Listed below are the band gap, maximum zone-centre phonon frequency without LO shift and density of 8 crystals that contain selenium, each computed at the optB86b-vdW level with VASP.

```json
[
  {"crystal": "ZrHfSe4", "structure": "P-4m2", "band gap (eV)": 0.260, "max. phonon at Γ, no LO shift (cm⁻¹)": 232.39, "density (g/cm³)": 6.847},
  {"crystal": "ZnHgSe2", "structure": "R3m", "band gap (eV)": 0.000, "max. phonon at Γ, no LO shift (cm⁻¹)": 203.21, "density (g/cm³)": 6.683},
  {"crystal": "Pb4TeSe3", "structure": "Pm-3m", "band gap (eV)": 0.195, "max. phonon at Γ, no LO shift (cm⁻¹)": 105.91, "density (g/cm³)": 8.109},
  {"crystal": "MoSe2", "structure": "P6_3/mmc", "band gap (eV)": 0.837, "max. phonon at Γ, no LO shift (cm⁻¹)": 344.80, "density (g/cm³)": 6.853},
  {"crystal": "BeCdSeS", "structure": "P3m1", "band gap (eV)": 0.939, "max. phonon at Γ, no LO shift (cm⁻¹)": 505.57, "density (g/cm³)": 4.601},
  {"crystal": "Al2TeSe", "structure": "R3m", "band gap (eV)": 0.898, "max. phonon at Γ, no LO shift (cm⁻¹)": 436.61, "density (g/cm³)": 3.853},
  {"crystal": "HfSe2", "structure": "CdI2 type", "band gap (eV)": 0.349, "max. phonon at Γ, no LO shift (cm⁻¹)": 215.89, "density (g/cm³)": 7.493},
  {"crystal": "MgScSe2I", "structure": "I-4m2", "band gap (eV)": 1.738, "max. phonon at Γ, no LO shift (cm⁻¹)": 292.61, "density (g/cm³)": 4.003}
]
```

A tendency was seen for the maximum zone-centre phonon frequency without LO shift to be lower in crystals with a higher density. Compared with ZnHgSe2, MoSe2 had a higher density (6.853 g/cm³ against 6.683 g/cm³) but a higher maximum zone-centre phonon frequency without LO shift (344.80 cm⁻¹ against 203.21 cm⁻¹), contrary to the trend. The highest density in the set belonged to Pb4TeSe3, at 8.109 g/cm³, while Al2TeSe had the lowest density, at 3.853 g/cm³.